Density of states near the Fermi level and work function across films with (110) faces

Each row holds one of 11 films with (110) faces, with its density of states near the Fermi level and work function as calculated by LDA in CP2K. The crystal structures come from an earlier relaxation with r2SCAN.

```
crystal         crystal structure    film  DOS within 0.2 eV of the Fermi level (states/eV per atom)  work function (eV)
KHg2(110)                    Imma   4.3 Å                                                       0.59                3.04
Sc5As4Se(110)                I4/m  18.1 Å                                                       0.25                4.03
TiFe(110)               CsCl type  12.4 Å                                                       0.72                4.53
CrAl(110)                  P4/nmm  12.6 Å                                                       0.70                4.65
InNi(110)               CsCl type   8.8 Å                                                       0.60                4.73
TiSiGe(110)                  F222   6.3 Å                                                       0.48                4.77
ScAl2GaP4(110)             P4/mmm  12.9 Å                                                       0.36                4.87
NiSi(110)                  P4/mmm   9.2 Å                                                       0.52                4.88
Mn2Al(110)                 I4/mmm   9.7 Å                                                       0.90                4.88
CoNiSiGe(110)                Pmm2   8.9 Å                                                       0.64                4.90
VO2(110)                   rutile  12.8 Å                                                       0.39                5.83
```

The table's largest work function belongs to VO2(110) (5.83 eV), its smallest to KHg2(110) (3.04 eV). The work function varies without any clear dependence on the density of states near the Fermi level.